Table of distance to the site's neighbours and change in volume per atom for antimony-doped crystals

This table contains distance to the site's neighbours and change in volume per atom of 13 antimony-doped crystals, computed at the SevenNet-0+D3(BJ) level with SevenNet.

```
crystal,crystal structure,defect,mean distance to neighbours (Å),change in volume (%)
SiGe3O8,Cmmm,"Sb-doped, cell of 24 atoms",2.003,4.15
GeC,P6_3mc,"Sb-doped, cell of 36 atoms",2.108,1.88
MgZnO2,P3m1,"Sb-doped, cell of 36 atoms",2.233,3.49
ZnS,P6_3mc,"Sb-doped, cell of 32 atoms",2.514,2.54
ZrHfS4,P-3m1,"Sb-doped, cell of 24 atoms",2.598,-0.43
InCuTe2,I-42d,"Sb-doped, cell of 32 atoms",2.659,-0.11
GaAs,zinc blende,"Sb-doped, cell of 32 atoms",2.674,1.50
In2CuAgTe2Se2,C2,"Sb-doped, cell of 32 atoms",2.687,-0.24
WSeS,C2/m,"Sb-doped, cell of 24 atoms",2.708,1.39
TiSnSe4,P3m1,"Sb-doped, cell of 24 atoms",2.713,-0.41
Mo4Se3S5,P3m1,"Sb-doped, cell of 36 atoms",2.713,0.48
HgCdSe2,P3m1,"Sb-doped, cell of 36 atoms",2.740,0.95
Ga3InTeSe3,P3m1,"Sb-doped, cell of 32 atoms",2.808,-0.48
```

Crystals with a larger distance to the site's neighbours mostly have a smaller change in volume per atom. Not all crystals follow this pattern. For Sb-doped HgCdSe2, the distance to the site's neighbours is 2.740 Å and thus larger than the 2.598 Å of Sb-doped ZrHfS4, while the change in volume per atom of Sb-doped HgCdSe2 (0.95 %) is larger than that of Sb-doped ZrHfS4 (-0.43 %).